This table collects revPBE results for the minimum optical phonon frequency and minimum direct gap of 6 crystals that contain phosphorus. I performed the calculations with GPAW. I list the mean atomic mass for reference. It follows from the chemical formula rather than from the calculations.

| crystal | structure | min. optical phonon at Γ (cm⁻¹) | mean atomic mass (u) | minimum direct gap (eV) |
|---|---|---|---|---|
| MgBe2P2 | P-3m1 | 159.18 | 21 | 2.8 |
| Al3As2P | Imm2 | 97.33 | 44 | 1.7 |
| Al2AsP | P-4m2 | 122.67 | 40 | 1.6 |
| GaAlP2 | P3m1 | 92.08 | 40 | 1.5 |
| GaBP2 | P3m1 | 118.08 | 36 | 0.9 |
| CaGa2P2 | P6_3/mmc | 55.89 | 48 | 0.6 |

Crystals with a higher minimum optical phonon frequency tend to have a lower mean atomic mass. An exception: Al3As2P has a higher minimum optical phonon frequency than GaAlP2 (97.33 cm⁻¹ against 92.08 cm⁻¹), yet its mean atomic mass of 44 u is higher than the 40 u of GaAlP2. I find a mean minimum optical phonon frequency of 88.68 cm⁻¹ for the 3 crystals that contain gallium, and of 126.39 cm⁻¹ for all others.